Here are the density and band gap I calculated for 8 crystals that contain magnesium, using PBEsol+SOC as implemented in VASP.

| crystal | density (g/cm³) | band gap (eV) |
|---|---|---|
| MgS (wurtzite) | 2.08 | 3.31 |
| Mg2C (antifluorite) | 2.52 | 0.68 |
| MgSe (wurtzite) | 3.28 | 2.42 |
| Mg3InC (Pm-3m) | 3.76 | 0.00 |
| MgTe (wurtzite) | 3.77 | 2.12 |
| MgZnTe2 (P-4m2) | 4.67 | 1.25 |
| Mg5ZnTe6 (P-31m) | 5.20 | 0.00 |
| MgAuSn (half-Heusler) | 8.61 | 0.00 |

- The density tends to move opposite to the band gap, in the sense that crystals whose band gap is larger mostly have a lower density.
- Not every pair fits, though. MgTe has a band gap of 2.12 eV and Mg2C one of 0.68 eV, so MgTe is the one with the larger band gap, and still its density of 3.77 g/cm³ is higher than the 2.52 g/cm³ of Mg2C.
- The same happens with MgZnTe2 and Mg3InC. At 1.25 eV, MgZnTe2 has a larger band gap than Mg3InC (0.00 eV), but its density (4.67 g/cm³) is still higher than that of Mg3InC (3.76 g/cm³).
- With each step down the group for the one element that changes, the density increases, as the series MgS 2.08 g/cm³, MgSe 3.28 g/cm³, MgTe 3.77 g/cm³ shows.